Each row of the table is one of 7 carbon-doped crystals that contain nitrogen, and the columns give the maximum atomic spin moment and maximum gap near the Fermi level. These values were obtained by calculation with PBE in VASP 6.6.1. Before these calculations, the crystal structures had been relaxed with a different method, PBEsol.

| crystal | crystal structure | defect | max. spin moment of an atom (μB) | max. gap near the Fermi level (eV) |
|---|---|---|---|---|
| Ge3N4 | I-43d | C-doped, cell of 28 atoms | 0.36 | 0.8 |
| BN | – | C-doped, sheet, cell of 32 atoms | 0.28 | 3.5 |
| Si5GeN8 | Pm | C-doped, cell of 28 atoms | 0.35 | 2.8 |
| AlN | wurtzite | C-doped, +2.4% biaxial strain in the (0001) plane, cell of 48 atoms | 0.28 | 3.1 |
| SiGe5N8 | Pm | C-doped, cell of 28 atoms | 0.38 | 1.0 |
| Si2GeN4 | Cc | C-doped, cell of 28 atoms | 0.34 | 1.8 |
| Si3Ge3N8 | Pm | C-doped, cell of 28 atoms | 0.35 | 2.2 |

- In this table, maximum atomic spin moment and maximum gap near the Fermi level tend to pull against each other, with a larger maximum atomic spin moment in most cases pairing with a smaller maximum gap near the Fermi level.
- Not every pair follows this rule. C-doped Si5GeN8 has a larger maximum atomic spin moment than C-doped Si2GeN4 (0.35 μB against 0.34 μB), yet its maximum gap near the Fermi level is larger: 2.8 eV against 1.8 eV.
- Averaged over the 4 crystals that contain silicon, the maximum atomic spin moment is 0.35 μB, compared with 0.31 μB for the remaining crystals.